Films with (110) faces: work function, surface energy and density of states near the Fermi level

For 14 films with (110) faces, work function, surface energy and density of states near the Fermi level were calculated with PBEsol, using GPAW 26.7.0.

| crystal | crystal structure | film | work function (eV) | surface energy (J/m²) | DOS within 0.2 eV of the Fermi level (states/eV per atom) |
|---|---|---|---|---|---|
| HfVB2(110) | Pmn2_1 | 8.2 Å | 4.10 | 3.48 | 0.5 |
| MnAlFe2(110) | Heusler | 6.0 Å | 4.87 | 2.94 | 1.6 |
| Fe3Co(110) | P4/mmm | 7.9 Å | 4.97 | 2.79 | 0.8 |
| MnCoB4(110) | Pmm2 | 4.7 Å | 5.19 | 2.73 | 0.6 |
| Ti(110) | fcc | 8.6 Å | 3.36 | 2.06 | 1.5 |
| MnZn(110) | CsCl type | 12.5 Å | 4.78 | 1.92 | 0.8 |
| Ti2Si3Ge(110) | C222_1 | 17.9 Å | 4.83 | 1.90 | 0.5 |
| Ta2VC3(110) | I4/mmm | 8.7 Å | 3.86 | 1.71 | 0.5 |
| TiAu2(110) | I4/mmm | 12.1 Å | 4.75 | 1.40 | 0.7 |
| ReTe2(110) | Pa-3 | 6.9 Å | 4.54 | 1.15 | 1.1 |
| YCdPt(110) | I4mm | 7.8 Å | 3.90 | 1.02 | 0.6 |
| NbVO4(110) | I4_1md | 9.4 Å | 5.30 | 1.02 | 0.4 |
| CdPtPb(110) | half-Heusler | 6.9 Å | 4.34 | 0.89 | 0.6 |
| AgSe(110) | zinc blende | 8.3 Å | 5.67 | 0.35 | 0.9 |

MnAlFe2(110) has the highest density of states near the Fermi level in the table, 1.6 states/eV per atom, and NbVO4(110) the lowest, 0.4 states/eV per atom. Between the density of states near the Fermi level and the surface energy of these crystals no clear connection appears.